### Values of elastic constant C11 and bulk modulus calculated for crystals that contain molybdenum

Listed below are the elastic constant C11 and bulk modulus of 18 crystals that contain molybdenum, as calculated with PET-OMAD-S using UPET.

```
crystal	structure	C11 (GPa)	bulk modulus (GPa)
TaMo3N4	P-3m1	549.9	339
TaWMoN3	P-6m2	534.2	336
HfMoN2	P4/mmm	487.4	321
NbMo2CN2	P3m1	518.4	317
Ta3VMoC5	R3m	508.8	306
HfWMoC3	P3m1	456.9	290
HfMoC2	P-3m1	436.0	265
TaW2Mo	F-43m	405.0	260
TaReMoP3	P-6	296.7	223
HfVMoC2	R3m	408.4	222
Mo6SnPb	Pm-3	417.8	220
TiMoN	I-4m2	428.9	220
VWMo2Si8	I-4m2	414.5	198
TaWMoAs3	P-6m2	256.0	190
TiNbMo2	F-43m	275.9	188
HfMo2	cubic Laves	238.7	183
TiNbMo2	Heusler	260.6	180
Li2ZrMoO6	R3	178.3	101
```

The bulk modulus ranges from 101 GPa for Li2ZrMoO6 to 339 GPa for TaMo3N4. Where the bulk modulus is higher, the elastic constant C11 is mostly higher too. Counter to this tendency, the elastic constant C11 of TaW2Mo (405.0 GPa) is lower than that of TiMoN (428.9 GPa), even though the bulk modulus of TaW2Mo is higher (260 GPa vs 220 GPa). A further exception is found for TaReMoP3 and VWMo2Si8: TaReMoP3 has the higher bulk modulus of the two (223 GPa against 198 GPa), yet its elastic constant C11 (296.7 GPa) is lower than that of VWMo2Si8 (414.5 GPa). Calculations of this kind do not show whether all of these crystals can be made, and some of them exist only on paper.